For 12 crystals that contain cadmium, the table lists formation energy and volume per atom. These are calculated values, obtained with LDA in CP2K. As is usual with LDA, volumes come out a little smaller than measured, which makes the densities slightly too high.

```
crystal        structure  formation energy (eV/atom)  volume per atom (Å³)
Mg2ZnCdO4         P4/mmm                     -1.9971                  10.5
ZnCdO2              Pmmm                     -1.0487                  11.8
Sc2CdSnO6          P-6m2                     -2.4536                  12.7
Zn3CdO4             Amm2                     -1.4436                  13.1
Zn5CdS6             P3m1                     -0.8766                  19.6
Mg5Cd2Se7           Immm                     -0.9885                  20.7
Cd2SnSeS2           Imm2                     -0.5065                  21.4
MgCdCl4             P2/c                     -1.6353                  22.2
MgCdSe2            P-6m2                     -0.7743                  25.5
ZnCd2Hg3Te3S3         Cm                     -0.3336                  27.9
CdPbSeS             Pmm2                     -0.3831                  30.3
Cd2TeSe            P-4m2                     -0.4364                  30.4
```

ZnCd2Hg3Te3S3 has the highest formation energy in the table, at -0.3336 eV/atom, and Sc2CdSnO6 the lowest, at -2.4536 eV/atom. In most cases a higher formation energy goes with a larger volume per atom, although there are exceptions. Zn5CdS6 has a higher formation energy than MgCdCl4 (-0.8766 eV/atom against -1.6353 eV/atom), but its volume per atom, 19.6 Å³, is smaller than that of MgCdCl4, 22.2 Å³. Averaged over the 4 crystals that contain oxygen, the formation energy is -1.7357 eV/atom. For the others it is -0.7418 eV/atom.